Maximum atomic spin moment and density for a set of crystals of space group Cmmm

For 11 crystals of space group Cmmm, maximum atomic spin moment and density were computed at the PBEsol level using VASP 6.6.1 and are summarized in the table.

```
crystal     max. spin moment of an atom (μB)  density (g/cm³)
BaCo3O4                                 1.40            5.480
La3TiAl2O9                              0.61            6.571
BaMn3O4                                 3.48            5.224
Fe14CoNi                                2.40            8.523
CrSnO4                                  2.05            6.004
CoRh3                                   1.84           11.552
EuCd2Ag3                                6.58            9.011
Hf3VN4                                  1.04           12.407
CrCu5                                   3.13            8.639
TaV3O8                                  1.36            6.249
TaVCo6                                  0.95           10.847
```

Hf3VN4 has the highest density in the table (12.407 g/cm³), and BaMn3O4 has the lowest density (5.224 g/cm³). The data give no consistent trend linking density to maximum atomic spin moment. The 5 crystals that contain oxygen have a mean density of 5.906 g/cm³, against 10.163 g/cm³ for the remainder.